## Calculated minimum direct gaps of crystals that contain selenium

The minimum direct gaps of 14 crystals that contain selenium were calculated with LAK in VASP 6.6.1, and the results are collected in the following table. The crystal structures used here had been relaxed beforehand with another method, PBEsol. The mean atomic mass in the table is not a result of the calculations but follows directly from the formula.

| crystal | structure | minimum direct gap (eV) | mean atomic mass (u) |
|---|---|---|---|
| Cd4TeSe2S | P3m1 | 0.523 | 95.91 |
| Ir2Se3 | Pbcn | 0.555 | 124.27 |
| MgCd2Se3 | Immm | 0.784 | 81.01 |
| Pb7Se3S4 | R-3m | 0.910 | 129.68 |
| CdSnSe2 | P-4m2 | 0.983 | 97.27 |
| ZrHfSe4 | Pc | 1.186 | 97.60 |
| CdPb5Se6 | C2/m | 1.324 | 135.19 |
| ZrPbSeO2 | P4/mmm | 1.692 | 81.88 |
| ZnPbSeS | P3m1 | 1.751 | 95.90 |
| Zn2TeSe | P-4m2 | 1.856 | 84.33 |
| ScBSe3 | R-3c | 1.974 | 58.54 |
| ZnSe | P6_3mc | 2.446 | 72.18 |
| MgCdSeS | Pmm2 | 2.567 | 61.94 |
| MgCdSeS | R3m | 2.646 | 61.94 |

Of all the crystals in the table, MgCdSeS (R3m) has the largest minimum direct gap, 2.646 eV, and Cd4TeSe2S the smallest, 0.523 eV. If we order the crystals by mean atomic mass, the minimum direct gap mostly decreases along the list, so a higher mean atomic mass tends to come with a smaller minimum direct gap. CdPb5Se6 and Cd4TeSe2S go against this tendency. CdPb5Se6 has the higher mean atomic mass (135.19 u against 95.91 u), yet its minimum direct gap is larger: 1.324 eV against 0.523 eV. Averaging the minimum direct gap over the 3 crystals that contain zinc gives 2.018 eV, compared with 1.377 eV for the rest. Compare Cd4TeSe2S and ZnPbSeS. Their mean atomic mass is almost equal (95.91 u and 95.90 u), while the minimum direct gap is 0.523 eV for the first and 1.751 eV for the second.